Computed density and volume per atom in crystals that contain vanadium

For this exercise I calculated the density and volume per atom of 8 crystals that contain vanadium with SevenNet-l3i5, running SevenNet, and collected the results in the table below. The formula alone fixes the mean atomic mass, so this column does not depend on the calculations.

```
crystal   structure  mean atomic mass (u)  density (g/cm³)  volume per atom (Å³)
V3W          P4/mmm                 84.17              9.9                  14.1
V2O5             Cm                 25.98              3.4                  12.7
VZn2AsO7       C2/m                 33.51              4.4                  12.6
V2MnCo       P4/mmm                 53.94              7.5                  12.0
TiV3O8         Immm                 27.39              4.4                  10.4
TaV3B4          P-1                 47.13              8.0                   9.7
V2CrN3         Immm                 32.65              6.2                   8.8
VN           P4/nmm                 32.47              6.2                   8.7
```

The highest density in the table belongs to V3W (9.9 g/cm³), the lowest to V2O5 (3.4 g/cm³). As a rule, where the mean atomic mass is higher, the density is higher too. Among the exceptions I count VZn2AsO7 and VN. Here the crystal with the higher mean atomic mass, VZn2AsO7 (33.51 u against 32.47 u), has the lower density (4.4 g/cm³ against 6.2 g/cm³). Although the atoms of VZn2AsO7 are heavier, it is the less dense of the two. Its volume per atom is 12.6 Å³, compared with 8.7 Å³ for VN, and that extra room is the whole reason. I split the table into the 3 crystals that contain oxygen and the remaining ones. Their mean densities are 4.1 g/cm³ and 7.6 g/cm³.